# Data: maximum zone-centre phonon frequency without LO shift, density and minimum optical phonon frequency of crystals of four elements

Below are maximum zone-centre phonon frequency without LO shift, density and minimum optical phonon frequency for 11 crystals of four elements. The values were computed with PET-OMAD-S, using UPET. Mean atomic mass: from the formula, not from the calculations.

| crystal | structure | max. phonon at Γ, no LO shift (cm⁻¹) | mean atomic mass (u) | density (g/cm³) | min. optical phonon at Γ (cm⁻¹) |
|---|---|---|---|---|---|
| AlAgPtRu | F-43m | 261 | 107.75 | 12.293 | 140.26 |
| ZrHfRu2Sb2 | R3m | 179 | 119.23 | 9.722 | 62.34 |
| Pb4Te2SeS | Pmm2 | 165 | 149.38 | 8.195 | -64.26 |
| HfTi2VSi4 | Pmm2 | 414 | 54.69 | 6.139 | 71.45 |
| Zn2PbTe2Se | Imm2 | 187 | 112.02 | 5.989 | 26.10 |
| Sc4AlGa3N8 | Pm | 708 | 33.00 | 4.413 | 112.91 |
| MgAg2SnS4 | I-4 | 342 | 60.87 | 4.355 | 38.03 |
| Na2PbPBr | Cmmm | 228 | 72.81 | 4.272 | -35.25 |
| Al2In2SbP3 | Cmm2 | 385 | 62.29 | 4.178 | 48.74 |
| ScAl2B5P8 | Cm | 683 | 25.05 | 2.858 | 116.03 |
| Na3As2PCl2 | Fmm2 | 469 | 40.09 | 2.776 | -121.41 |

- Crystals with a higher maximum zone-centre phonon frequency without LO shift mostly have a lower mean atomic mass.
- One exception: AlAgPtRu, with maximum zone-centre phonon frequency without LO shift 261 cm⁻¹, has a mean atomic mass of 107.75 u, while Na2PbPBr, with maximum zone-centre phonon frequency without LO shift 228 cm⁻¹, has 72.81 u. So AlAgPtRu has the higher maximum zone-centre phonon frequency without LO shift but its mean atomic mass is higher.
- Of the crystals listed, Sc4AlGa3N8 has the highest maximum zone-centre phonon frequency without LO shift and Pb4Te2SeS the lowest.
- Crystals that contain lead (3 of them) average 193 cm⁻¹ in maximum zone-centre phonon frequency without LO shift. The remaining crystals average 430 cm⁻¹.

Imaginary phonon frequencies appear in the table with a minus sign. A structure with such a frequency is not stable in the form computed.